**Films with (110) faces that contain oxygen, calculated mean nearest-neighbour distance and band gap**

The mean nearest-neighbour distance and band gap of 9 films with (110) faces that contain oxygen were calculated with PBE in CP2K and are listed below.

\begin{tabular}{lrrrr}
\hline
crystal & crystal structure & film & mean nearest-neighbour distance (Å) & band gap (eV) \\
\hline
Y2Si2O7(110) & C2/m & 16.1 Å & 1.751 & 4.28 \\
TiO2(110) & I4\_1/amd & 4.0 Å & 1.835 & 1.82 \\
Cd3Hg2O5(110) & – & 8 Å, Hg at the surface & 2.334 & 0.00 \\
ZnO(110) & zinc blende & 9.8 Å & 1.952 & 1.16 \\
NbSbO2(110) & – & 8 Å, Sb at the surface & 2.051 & 0.00 \\
MgO(110) & rock salt & 6.0 Å & 2.045 & 1.70 \\
CdO(110) & – & 8 Å, Cd at the surface & 2.319 & 0.00 \\
TaBiO4(110) & I4\_1/amd & 10.5 Å & 1.928 & 2.98 \\
ZnCdO2(110) & P4/mmm & 6.9 Å & 2.196 & 0.00 \\
\hline
\end{tabular}

In most cases, the crystal with the larger mean nearest-neighbour distance has the smaller band gap. This does not hold for MgO(110) and ZnO(110). The mean nearest-neighbour distance of MgO(110), 2.045 Å, exceeds the 1.952 Å of ZnO(110), but the band gap of MgO(110) is larger: 1.70 eV against 1.16 eV.